**Calculation results for crystals that contain arsenic, heat capacity at 300 K, linear thermal expansion coefficient at 300 K and mean nearest-neighbour distance**

The table covers 11 crystals that contain arsenic. Its columns give the heat capacity at 300 K, linear thermal expansion coefficient at 300 K and mean nearest-neighbour distance. Every value comes from a calculation with PET-OMAD-S in UPET.

\begin{tabular}{lrrrr}
\hline
crystal & structure & isobaric heat capacity at 300 K (J/(K·mol of atoms)) & linear thermal expansion at 300 K (×10⁻⁶/K) & mean nearest-neighbour distance (Å) \\
\hline
Ba2AsCl & R-3m & 25.62 & 27.49 & 3.246 \\
Cu2As & P4/nmm & 24.84 & 18.20 & 2.449 \\
InAs & rock salt & 25.12 & 16.63 & 2.828 \\
OsAs2 & Pnnm & 23.36 & 7.57 & 2.443 \\
TaAs2 & C2/m & 23.61 & 6.83 & 2.598 \\
Nb2BAs & P6\_3/mmc & 21.00 & 6.24 & 2.369 \\
AlGa2SbAs2 & I-4m2 & 23.24 & 5.93 & 2.500 \\
AlGa2As3 & I-4m2 & 23.03 & 5.45 & 2.455 \\
B3SbAs2 & I-4m2 & 18.01 & 4.06 & 2.113 \\
Al4SbAs3 & I-42m & 22.36 & 3.16 & 2.486 \\
Al4AsP3 & P-43m & 21.13 & 2.96 & 2.384 \\
\hline
\end{tabular}

For Ba2AsCl, the mean nearest-neighbour distance is 3.246 Å. No other crystal here reaches that. At the other end stands B3SbAs2, with 2.113 Å. Where the mean nearest-neighbour distance is larger, the heat capacity at 300 K is mostly higher too.

Check AlGa2SbAs2 and Cu2As for yourself. AlGa2SbAs2 has the larger mean nearest-neighbour distance (2.500 Å, against 2.449 Å for Cu2As), yet its heat capacity at 300 K (23.24 J/(K·mol of atoms)) is lower than that of Cu2As (24.84 J/(K·mol of atoms)). Another counterexample is Al4SbAs3 compared with OsAs2. Al4SbAs3 has the larger mean nearest-neighbour distance (2.486 Å vs. 2.443 Å). Its heat capacity at 300 K is lower (22.36 J/(K·mol of atoms) vs. 23.36 J/(K·mol of atoms)).